Density, mean nearest-neighbour distance and formation energy of crystals of space group Cmm2

The table lists the density, mean nearest-neighbour distance and formation energy of 13 crystals of space group Cmm2. All values were calculated with PBEsol in the unnamed code.

| crystal | density (g/cm³) | mean nearest-neighbour distance (Å) | formation energy (eV/atom) |
|---|---|---|---|
| TaNbMo2 | 11.8 | 2.70 | -0.07 |
| KEuCu5Pd5 | 8.7 | 2.59 | -0.16 |
| Hf2SiSnO8 | 7.8 | 1.92 | -2.78 |
| Zr2HfTiO8 | 6.2 | 2.02 | -3.36 |
| Mg3Zn2Hg3Se8 | 5.7 | 2.51 | -0.69 |
| W2Te3O3 | 5.6 | 2.11 | -0.78 |
| Zr2SiSnO8 | 5.6 | 1.92 | -2.75 |
| Zr2SiGeO8 | 5.4 | 1.87 | -2.73 |
| GaIn3Sb2P2 | 5.3 | 2.54 | -0.11 |
| Cu3AsSe2S2 | 5.2 | 2.28 | -0.18 |
| Ti2SiSnO8 | 5.1 | 1.87 | -2.61 |
| BaAl2Ga2 | 4.9 | 2.80 | -0.37 |
| Si5Sn2C | 4.0 | 2.20 | 0.34 |

The formation energy tends to be higher in crystals whose mean nearest-neighbour distance is larger. For BaAl2Ga2 and Si5Sn2C the order is not as expected. BaAl2Ga2 has a larger mean nearest-neighbour distance (2.80 Å against 2.20 Å) and a lower formation energy (-0.37 eV/atom against 0.34 eV/atom).